Here are calculated values for 6 crystals of space group P4/mmm, covering density and volume per atom, obtained with SevenNet-l3i5 using SevenNet 0.13.0.

| crystal | density (g/cm³) | volume per atom (Å³) |
|---|---|---|
| LuScN2 | 8.2 | 12.53 |
| KNb4O5F | 5.6 | 13.72 |
| Mg3ZnSe3S | 4.3 | 19.85 |
| LaTiSO2 | 5.5 | 15.08 |
| Sr2TiTaO6 | 6.4 | 12.97 |
| ZrPbSeO2 | 7.0 | 19.48 |

As a rough rule in this table, the volume per atom is smaller for crystals whose density is higher, although not every pair follows it. One pair that goes against the trend is ZrPbSeO2 and KNb4O5F. The density is 7.0 g/cm³ for ZrPbSeO2 and 5.6 g/cm³ for KNb4O5F, while the volume per atom is 19.48 Å³ and 13.72 Å³, so the volume per atom of ZrPbSeO2 is larger despite its higher density. Although ZrPbSeO2 has the larger volume per atom, it is the denser of the two because its atoms are heavier on average, 82 u against 46 u for KNb4O5F. Since density is mean atomic mass divided by volume per atom, that difference in mass accounts for it.

As with any calculation of this kind, it remains open whether all of these crystals can be made, and some of them exist only on paper.